Films with (10-10) faces compared by electron affinity and minimum direct gap

Calculations with PBEsol in GPAW supplied the electron affinity and minimum direct gap shown for the 9 films with (10-10) faces in this table. Before these calculations, each structure was relaxed with PBE.

| crystal | crystal structure | film | electron affinity (eV) | minimum direct gap (eV) |
|---|---|---|---|---|
| Li4ICl3(10-10) | – | 14 Å, I at the surface | 2.3 | 3.4 |
| MgTe(10-10) | wurtzite | 4.0 Å | 3.0 | 3.0 |
| AlN(10-10) | wurtzite | 13.5 Å | 3.0 | 2.8 |
| CuCl(10-10) | wurtzite | 10.0 Å | 3.8 | 1.2 |
| ZnS(10-10) | – | 13 Å, S at the surface | 4.0 | 2.1 |
| InP(10-10) | wurtzite | 10.9 Å | 4.2 | 1.0 |
| ZnO(10-10) | wurtzite | 5.7 Å | 4.7 | 1.3 |
| Cd3Te2S(10-10) | – | 12 Å, S at the surface | 4.7 | 0.9 |
| InN(10-10) | wurtzite | 12.4 Å | 5.0 | 0.3 |

There is a broad tendency for the minimum direct gap to move opposite to the electron affinity, so that a larger electron affinity mostly comes with a smaller minimum direct gap. Not every pair follows it, however. For ZnO(10-10) the electron affinity is 4.7 eV and for InP(10-10) it is 4.2 eV, so ZnO(10-10) has the larger electron affinity, but its minimum direct gap of 1.3 eV is larger than the 1.0 eV found for InP(10-10).